## Crystals with the fluorite structure that contain silicon: density and lattice parameter a

Below are density and lattice parameter a for 6 crystals with the fluorite structure that contain silicon. These are calculated values, obtained with PBE in VASP. Mean atomic masses are given from the formula and are not calculation results.

```
crystal  density (g/cm³)  a (Å)  mean atomic mass (u)
SiSb2                5.7  6.833                    91
TlSi2                5.8  6.683                    87
SiGe2                4.8  6.228                    58
ScSi2                2.8  6.225                    34
TaSi2                7.1  6.059                    79
SiF2                 2.7  5.435                    22
```

The lattice parameter a ranges from 5.435 Å for SiF2 to 6.833 Å for SiSb2. A higher mean atomic mass tends to go with a larger lattice parameter a. This is a tendency, not a strict rule. An exception: TaSi2 has a higher mean atomic mass than SiGe2 (79 u against 58 u), yet its lattice parameter a of 6.059 Å is smaller than the 6.228 Å of SiGe2.